For 15 crystals of space group P1, the transverse speed of sound, formation energy and volume per atom given here were calculated with PET-OMat-S, using UPET.

```
crystal,transverse speed of sound (km/s),formation energy (eV/atom),volume per atom (Å³)
CsRbSn4Br5Cl5,1.05,-1.33,35.23
Zn2HgTe3,1.60,-0.24,28.65
ZnCdSn2As2P2,2.42,-0.15,26.24
ZnCuAgSnSe4,1.86,-0.38,25.49
In4TeSeS4,1.71,-0.43,25.29
Al2InB3Sb5As,2.65,0.27,23.92
AlGa4InAs3P3,2.96,-0.36,23.15
Li2AlGa2Ge,2.32,-0.20,17.85
Al8AgAu4Pt3,1.90,-0.57,17.02
Ta3Nb3P4N2,3.42,-0.74,14.48
HfMn3Fe3Si4Ge2,3.63,-0.42,12.95
YGa9In2N12,3.62,-0.45,12.95
Mg4HfSi2SnN8,4.06,-1.04,12.51
Co2NiPdSi4,3.06,-0.45,11.86
Si9Ge3N16,5.68,-0.90,11.17
```

- Of all entries, CsRbSn4Br5Cl5 has the lowest transverse speed of sound at 1.05 km/s, and Si9Ge3N16 the highest at 5.68 km/s.
- As a rule, though with some exceptions, the crystals with the larger volumes per atom have the lower transverse speeds of sound.
- Not every pair follows the pattern. For Al2InB3Sb5As and Al8AgAu4Pt3, the volumes per atom are 23.92 Å³ and 17.02 Å³, so Al2InB3Sb5As has the larger volume per atom, yet the transverse speeds of sound are 2.65 km/s and 1.90 km/s, and the transverse speed of sound of Al2InB3Sb5As is the higher one.
- HfMn3Fe3Si4Ge2 and Co2NiPdSi4 form a further exception. The volume per atom of HfMn3Fe3Si4Ge2 is larger (12.95 Å³ versus 11.86 Å³), while its transverse speed of sound (3.63 km/s) is higher than that of Co2NiPdSi4 (3.06 km/s).
- For the 4 crystals in the table that contain nitrogen, the mean transverse speed of sound comes to 4.20 km/s. The remaining crystals have a mean of 2.29 km/s.

These results do not establish that every crystal listed can be made. Some of them are known only from calculations.